### Films that contain indium: mean nearest-neighbour distance and band gap

For 13 films that contain indium, the mean nearest-neighbour distance and band gap were calculated at the PBEsol level in GPAW 26.7.0. The results are tabulated below.

| crystal | crystal structure | film | mean nearest-neighbour distance (Å) | band gap (eV) |
|---|---|---|---|---|
| AlInCO(11-20) | P3m1 | 3.4 Å | 1.8775 | 0.5 |
| GaInSbAs(11-20) | P3m1 | 6.5 Å | 2.5410 | 0.7 |
| GaIn2SbAs2(100) | Imm2 | 8.6 Å | 2.5490 | 0.9 |
| NbInSi2(11-20) | R3m | 3.4 Å | 2.5611 | 0.0 |
| ScInSe3(11-20) | P6_3/mmc | 8.6 Å | 2.5742 | 1.1 |
| GaInSb2(11-20) | R3m | 4.5 Å | 2.6564 | 1.0 |
| Li2InAg(110) | F-43m | 4.6 Å | 2.7136 | 0.0 |
| AgInTe2(11-20) | R3m | 8.8 Å | 2.7290 | 0.2 |
| In2Au(111) | antifluorite | 3.8 Å | 2.7769 | 0.0 |
| KGa2In2(100) | I4/mmm | 4.6 Å | 2.8132 | 0.0 |
| InAg(100) | C2/m | 7.2 Å | 2.9005 | 0.0 |
| Y2In(11-20) | P6_3/mmc | 10.6 Å | 3.1653 | 0.0 |
| Na3In(100) | I4/mmm | 4.8 Å | 3.2519 | 0.0 |

The mean nearest-neighbour distance was largest for Na3In(100) (3.2519 Å) and smallest for AlInCO(11-20) (1.8775 Å). Crystals with a larger mean nearest-neighbour distance generally had a smaller band gap. Against the tendency, ScInSe3(11-20) shows a larger mean nearest-neighbour distance than AlInCO(11-20) (2.5742 Å vs. 1.8775 Å), while its band gap is larger (1.1 eV vs. 0.5 eV). Another departure from the tendency was recorded for AgInTe2(11-20) against NbInSi2(11-20). Although AgInTe2(11-20) had the larger mean nearest-neighbour distance of the two (2.7290 Å versus 2.5611 Å), its band gap was larger than that of NbInSi2(11-20) (0.2 eV versus 0.0 eV). GaIn2SbAs2(100) (2.5490 Å) and NbInSi2(11-20) (2.5611 Å) were nearly equal in mean nearest-neighbour distance. The band gap, however, was 0.9 eV for GaIn2SbAs2(100) and 0.0 eV for NbInSi2(11-20).